## Crystals of space group C2/m with their computed density and mean nearest-neighbour distance

Listed are 14 crystals of space group C2/m together with their density and mean nearest-neighbour distance. The numbers come from calculations with PBEsol, run in VASP. Unlike the other columns, the mean atomic mass comes from the formula alone and needs no calculation.

```
crystal	mean atomic mass (u)	density (g/cm³)	mean nearest-neighbour distance (Å)
Tl2BiSbTe4	156	7.85	3.14
Bi2P2Te3	123	7.60	2.88
InCo2	78	9.46	2.51
HfNi4W	100	12.82	2.51
Pt6Si3Ge	133	14.54	2.48
Ni6Pt	78	11.63	2.45
TiNb2VS8	45	4.18	2.36
Sr2HfTiN4	57	7.16	2.27
Sc4GaN5	32	4.88	2.20
Zr3Hf2Ti2N7	59	8.87	2.18
HfWN2O2	70	8.57	1.93
Al2InCu3O6	38	5.69	1.88
Zr2Al2O7	32	4.26	1.82
CoH4Cl2O2	18	2.61	1.35
```

There is a general tendency for a higher density to go with a higher mean atomic mass. Do not expect it to hold for every pair. A case that breaks the pattern is Ni6Pt. Its density of 11.63 g/cm³ is higher than the 7.85 g/cm³ of Tl2BiSbTe4, and yet its mean atomic mass, at 78 u, is lower than the 156 u of Tl2BiSbTe4. For Tl2BiSbTe4 against Ni6Pt, the heavier atoms are outweighed by the larger volume per atom: 33.065 Å³ for Tl2BiSbTe4 and 11.165 Å³ for Ni6Pt. Since density is mean atomic mass divided by volume per atom, Tl2BiSbTe4 is the less dense crystal. Likewise, Zr3Hf2Ti2N7 has a higher density than Bi2P2Te3 (8.87 g/cm³ and 7.60 g/cm³), while its mean atomic mass of 59 u is lower than the 123 u found for Bi2P2Te3. Bi2P2Te3 is the less dense of the two even though its atoms are heavier than those of Zr3Hf2Ti2N7. The reason is that they take up more room, 26.938 Å³ per atom against 11.030 Å³, and density is mean atomic mass divided by volume per atom. A mean density of 5.28 g/cm³ is found for the 4 crystals that contain oxygen, against 8.90 g/cm³ for the remaining ones. The highest density in the table belongs to Pt6Si3Ge, at 14.54 g/cm³. At the other end, CoH4Cl2O2 has the lowest density, at 2.61 g/cm³.

Whether a crystal in this list can be made is a separate question that such calculations do not answer, and some exist only on paper.